This table gathers 9 antimony-doped crystals and gives the substitution energy and density of states near the Fermi level of each, as PBEsol predicts them in GPAW.

```json
[
  {"crystal": "SiP2", "crystal structure": "Pa-3", "defect": "Sb-doped, cell of 24 atoms", "substitution energy (eV)": 1.569, "DOS within 0.4 eV of the Fermi level (states/eV per atom)": 0.1},
  {"crystal": "Si2GeSn", "crystal structure": "P3m1", "defect": "Sb-doped, cell of 36 atoms", "substitution energy (eV)": 0.420, "DOS within 0.4 eV of the Fermi level (states/eV per atom)": 0.1},
  {"crystal": "TaSi3Ge2C2", "crystal structure": "Cm", "defect": "Sb-doped, cell of 24 atoms", "substitution energy (eV)": 2.075, "DOS within 0.4 eV of the Fermi level (states/eV per atom)": 0.2},
  {"crystal": "SrSi2", "crystal structure": "CdI2 type", "defect": "Sb-doped, cell of 27 atoms", "substitution energy (eV)": 0.477, "DOS within 0.4 eV of the Fermi level (states/eV per atom)": 0.3},
  {"crystal": "PtTeSe", "crystal structure": "P3m1", "defect": "Sb-doped, cell of 27 atoms", "substitution energy (eV)": -0.101, "DOS within 0.4 eV of the Fermi level (states/eV per atom)": 0.3},
  {"crystal": "BaCu2AsP", "crystal structure": "I4mm", "defect": "Sb-doped, cell of 25 atoms", "substitution energy (eV)": 0.352, "DOS within 0.4 eV of the Fermi level (states/eV per atom)": 0.4},
  {"crystal": "TaTeF2", "crystal structure": "P4/mmm", "defect": "Sb-doped, cell of 32 atoms", "substitution energy (eV)": 0.603, "DOS within 0.4 eV of the Fermi level (states/eV per atom)": 0.5},
  {"crystal": "ZrCo2Si2", "crystal structure": "I4/mmm", "defect": "Sb-doped, cell of 25 atoms", "substitution energy (eV)": 2.127, "DOS within 0.4 eV of the Fermi level (states/eV per atom)": 0.6},
  {"crystal": "In2Fe2SeC", "crystal structure": "P4mm", "defect": "Sb-doped, cell of 24 atoms", "substitution energy (eV)": 0.514, "DOS within 0.4 eV of the Fermi level (states/eV per atom)": 0.6}
]
```

Between Sb-doped PtTeSe, at -0.101 eV, and Sb-doped ZrCo2Si2, at 2.127 eV, lie the substitution energies of all the other crystals. We find no obvious pattern linking the density of states near the Fermi level to the substitution energy across the table.

All defects here carry no charge, and their energies assume that atoms are exchanged with the pure elements.